Table of density of states near the Fermi level and work function for films with (100) faces

For 18 films with (100) faces, the table gives the density of states near the Fermi level and work function as calculated in SIESTA at the PBE level. Structure relaxation was done separately, with PBEsol, before these runs.

| crystal | crystal structure | film | DOS within 0.2 eV of the Fermi level (states/eV per atom) | work function (eV) |
|---|---|---|---|---|
| LaScSb(100) | I4/mmm | 9.0 Å | 1.469 | 2.65 |
| InNi3Pd(100) | – | 7 Å, In at the surface | 1.374 | 4.21 |
| TiMo5(100) | P2/m | 5.5 Å | 1.173 | 3.34 |
| RuP(100) | Pnma | 5.5 Å | 1.076 | 4.82 |
| Fe3Co2Ni(100) | Cmmm | 7.6 Å | 0.902 | 4.43 |
| ZrHfAu4(100) | C2/m | 13.1 Å | 0.845 | 4.66 |
| MgNi2Ag2(100) | – | 8 Å, Mg at the surface | 0.688 | 3.38 |
| Cu3Se2(100) | P-42_1m | 12.5 Å | 0.688 | 5.27 |
| NiGe(100) | Pnma | 5.3 Å | 0.628 | 4.36 |
| TlCu2Se2(100) | I4/mmm | 7.6 Å | 0.542 | 4.99 |
| Pd2SiGe(100) | Pmn2_1 | 3.5 Å | 0.521 | 4.55 |
| InPd3(100) | – | 8 Å, In at the surface | 0.508 | 4.46 |
| LaCu2Si2(100) | I4/mmm | 8.2 Å | 0.494 | 3.64 |
| Hf5NbN6(100) | C2/m | 14.2 Å | 0.475 | 3.11 |
| CoNiIrSi6(100) | Imm2 | 7.6 Å | 0.440 | 4.81 |
| NiBiP(100) | Pca2_1 | 12.0 Å | 0.390 | 4.08 |
| PdSe2(100) | Pa-3 | 6.2 Å | 0.285 | 5.01 |
| Hf3C2N(100) | C2/m | 20.5 Å | 0.184 | 2.82 |

Of all entries, LaScSb(100) has the highest density of states near the Fermi level (1.469 states/eV per atom) and Hf3C2N(100) the lowest density of states near the Fermi level (0.184 states/eV per atom). Knowing the work function of a crystal in this table tells little about its density of states near the Fermi level. Similar work functions do not guarantee similar densities of states near the Fermi level: RuP(100) has 4.82 eV and 1.076 states/eV per atom, CoNiIrSi6(100) has 4.81 eV and 0.440 states/eV per atom.